## On the densities of states near the Fermi level of crystals that contain indium

Using VASP with RPBE, we computed densities of states near the Fermi level for 12 crystals that contain indium. The values follow. Structures were relaxed beforehand with PBEsol. The mean atomic mass is not a calculated result but follows from the formula.

| crystal | structure | DOS within 0.2 eV of the Fermi level (states/eV per atom) | mean atomic mass (u) |
|---|---|---|---|
| Ca3In3CdPb | R-3m | 0.58 | 98.0 |
| InCuTe2 | R3m | 0.12 | 108.4 |
| HfIn2PbO4 | P-3m1 | 0.27 | 84.9 |
| ZrInCdNi2 | Cmmm | 0.60 | 87.2 |
| Li4In2CoAu | R3m | 0.54 | 64.2 |
| CrInF5 | Immm | 0.11 | 37.4 |
| In4Au | Ccce | 0.38 | 131.2 |
| In2Cu2SnSb | P-4m2 | 0.33 | 99.5 |
| Li4In2CoCu | R3m | 0.54 | 47.5 |
| Li4ZnIn2Co | R3m | 0.45 | 47.7 |
| InAu2Sn2Pb | R3m | 0.36 | 158.9 |
| GaInTe2 | R-3m | 0.42 | 109.9 |

Here the mean atomic mass and the density of states near the Fermi level are not clearly related. Some of these crystals exist only on paper, and calculations of this kind do not show which can be made.